For 10 crystals that contain gold, the table gives the minimum direct gaps as calculated with LDA in FLEUR. The geometries come from an earlier relaxation with PBE+D3(BJ). The mean atomic mass is not a calculated result. It follows from the formula.

\begin{tabular}{lrrr}
\hline
crystal & structure & mean atomic mass (u) & minimum direct gap (eV) \\
\hline
LiAgAu2Br8 & P-1 & 96 & 0.54 \\
Au2WS4 & P-42m & 101 & 0.90 \\
AlAuCl4 & C2/m & 61 & 1.65 \\
AuI & P4\_2/ncm & 162 & 1.50 \\
ScAuCl4 & C2/m & 64 & 1.04 \\
ScAuBr4 & C2/m & 94 & 0.70 \\
AuBr & P4\_2/ncm & 138 & 1.35 \\
AuBr & I4\_1/amd & 138 & 1.60 \\
ScAuI4 & C2/m & 125 & 0.30 \\
GaAuCl4 & C2/m & 68 & 1.09 \\
\hline
\end{tabular}

The mean atomic mass does not follow the minimum direct gap in any evident way in this table.